Calculated Fermi velocity and density of states near the Fermi level for 10 crystals that contain vanadium follow. Method: PBE, program: FLEUR. All structures were relaxed with PBEsol before these calculations. Mean atomic mass is not a calculated result. It follows from the formula.

| crystal | mean Fermi velocity (×10⁵ m/s) | mean atomic mass (u) | DOS within 0.2 eV of the Fermi level (states/eV per atom) |
|---|---|---|---|
| VB2 (P6/mmm) | 5.0 | 24.2 | 0.4 |
| VAl (WC type) | 3.7 | 39.0 | 0.7 |
| NbVBC (P3m1) | 5.3 | 41.7 | 0.5 |
| NbVC2 (P-6m2) | 4.4 | 42.0 | 0.6 |
| VRuN2 (P-6m2) | 3.3 | 45.0 | 0.7 |
| VWN2 (P-6m2) | 4.5 | 65.7 | 0.5 |
| TaVS2 (R-3m) | 3.3 | 74.0 | 1.0 |
| ZrVHg (I4mm) | 2.8 | 114.3 | 1.1 |
| TaVRuW (F-43m) | 3.1 | 129.2 | 0.6 |
| TaVIr2 (P4/mmm) | 4.3 | 154.1 | 0.9 |

In most pairs of crystals, the one with the higher Fermi velocity has the lower density of states near the Fermi level. TaVIr2 and TaVRuW go against this tendency. TaVIr2 has the higher Fermi velocity (4.3 ×10⁵ m/s against 3.1 ×10⁵ m/s), yet its density of states near the Fermi level is higher: 0.9 states/eV per atom against 0.6 states/eV per atom. NbVBC has the highest Fermi velocity, 5.3 ×10⁵ m/s. ZrVHg has the lowest, 2.8 ×10⁵ m/s.